Table of minimum direct gap, energy above the bulk and mean nearest-neighbour distance for sheets that contain selenium

For this table I ran VASP with optB86b-vdW on 6 sheets that contain selenium and took their minimum direct gap, energy above the bulk and mean nearest-neighbour distance from the output.

```
crystal              form  minimum direct gap (eV)  energy above the bulk (J/m²)  mean nearest-neighbour distance (Å)
SiSeS        single layer                    1.413                           0.4                                 2.38
Sc2Te2Se     single layer                    0.945                           0.4                                 2.83
WSe2             3 layers                    1.557                           0.4                                 2.54
InBiTeSe2    single layer                    0.420                           0.4                                 2.89
GeSb2Te2Se2  single layer                    0.369                           0.4                                 2.87
SnSe         single layer                    0.886                           0.6                                 2.72
```

As far as I can see, minimum direct gap tends to drop as mean nearest-neighbour distance rises in this set. One case that goes against this is Sc2Te2Se and SnSe: Sc2Te2Se has the larger mean nearest-neighbour distance of the two (2.83 Å against 2.72 Å), yet its minimum direct gap of 0.945 eV is larger than the 0.886 eV of SnSe. The minimum direct gap ranges from 0.369 eV for GeSb2Te2Se2 up to 1.557 eV for WSe2. The 3 crystals that contain tellurium have a mean minimum direct gap of 0.578 eV. For the others it is 1.285 eV.